**Computed values: density, Young's modulus and band gap of crystals of three elements**

Below you will find 11 crystals of three elements. Their density, Young's modulus and band gap were calculated with PBE, and the unnamed code was the program used. The mean atomic mass in the table is not a calculated result. It follows directly from the chemical formula.

```json
[
  {"crystal": "La4BiSb (I4mm)", "mean atomic mass (u)": 147.73, "density (g/cm³)": 7.274, "Young's modulus (GPa)": 69.21, "band gap (eV)": 0.00},
  {"crystal": "LiAuTe (Fddd)", "mean atomic mass (u)": 110.50, "density (g/cm³)": 6.795, "Young's modulus (GPa)": 12.50, "band gap (eV)": 1.26},
  {"crystal": "W2SiC (P4/mmm)", "mean atomic mass (u)": 101.94, "density (g/cm³)": 12.812, "Young's modulus (GPa)": 207.56, "band gap (eV)": 0.00},
  {"crystal": "LaGd3O6 (Pm)", "mean atomic mass (u)": 70.67, "density (g/cm³)": 7.815, "Young's modulus (GPa)": 100.91, "band gap (eV)": 3.02},
  {"crystal": "Zr3Hf2N5 (R-3m)", "mean atomic mass (u)": 70.07, "density (g/cm³)": 9.711, "Young's modulus (GPa)": 382.12, "band gap (eV)": 0.00},
  {"crystal": "LuHS (P4/nmm)", "mean atomic mass (u)": 69.35, "density (g/cm³)": 7.960, "Young's modulus (GPa)": 147.85, "band gap (eV)": 0.43},
  {"crystal": "TaNb2N3 (R32)", "mean atomic mass (u)": 68.13, "density (g/cm³)": 10.342, "Young's modulus (GPa)": 541.93, "band gap (eV)": 0.00},
  {"crystal": "YFeO3 (cubic perovskite)", "mean atomic mass (u)": 38.55, "density (g/cm³)": 5.979, "Young's modulus (GPa)": 187.67, "band gap (eV)": 0.00},
  {"crystal": "LiCuS (P-42m)", "mean atomic mass (u)": 34.18, "density (g/cm³)": 3.894, "Young's modulus (GPa)": 86.40, "band gap (eV)": 0.64},
  {"crystal": "Cu2SiO3 (Cmc2_1)", "mean atomic mass (u)": 33.86, "density (g/cm³)": 4.460, "Young's modulus (GPa)": 46.31, "band gap (eV)": 1.30},
  {"crystal": "Na4LiH5 (I4/mmm)", "mean atomic mass (u)": 10.39, "density (g/cm³)": 1.323, "Young's modulus (GPa)": 49.08, "band gap (eV)": 3.65}
]
```

One trend stands out: when the Young's modulus is higher, the band gap is in most cases smaller. Looking closely, LuHS and La4BiSb do not fit the pattern. The Young's modulus is 147.85 GPa for LuHS and 69.21 GPa for La4BiSb, while the band gap is 0.43 eV for LuHS and 0.00 eV for La4BiSb, so the band gap of LuHS is larger.